This table gives calculated values of the outward shift of the neighbours and defect formation energy for 8 sulfur vacancies in crystals that contain sulfur. The calculations used PET-MAD-S 1.6 and were carried out in UPET.

| crystal | crystal structure | defect | mean outward shift of neighbours (Å) | defect formation energy (eV) |
|---|---|---|---|---|
| Zr2HfTaS8 | – | S vacancy (site 2 of 4), sheet, cell of 23 atoms | 0.385 | 3.34 |
| TiS | NiAs type | S vacancy, cell of 35 atoms | -0.004 | 4.13 |
| Zn6CdHgS8 | P3m1 | S vacancy (site 4 of 8), cell of 47 atoms | -0.062 | 4.21 |
| Cd4TeSe2S | P3m1 | S vacancy, cell of 31 atoms | -0.135 | 2.99 |
| PbSnS2 | Pmmm | S vacancy (next to 6 Sn), cell of 23 atoms | -0.138 | 2.52 |
| Cd2TeS | R3m | S vacancy (site 1 of 2), cell of 31 atoms | -0.263 | 3.05 |
| CdZnS2 | R3m | S vacancy (next to 3 Cd and 1 Zn), cell of 27 atoms | -0.311 | 2.18 |
| AlCuSeS | Cm | S vacancy, −2.25% biaxial strain in the (11-20) plane, cell of 35 atoms | -0.634 | 2.49 |

Crystals with a larger outward shift of the neighbours generally have a higher defect formation energy as well, although the relation is not strict. One deviation concerns the S vacancy in Zr2HfTaS8 and the S vacancy in Zn6CdHgS8. The outward shift of the neighbours is larger for the S vacancy in Zr2HfTaS8, at 0.385 Å against -0.062 Å, but the defect formation energy of the S vacancy in Zr2HfTaS8, 3.34 eV, is lower than that of the S vacancy in Zn6CdHgS8, 4.21 eV. Of all the entries, the S vacancy in Zn6CdHgS8 shows the highest defect formation energy (4.21 eV), while the S vacancy in CdZnS2 shows the lowest defect formation energy (2.18 eV). The defects are neutral, and their energies correspond to the exchange of atoms with the elements in their pure form.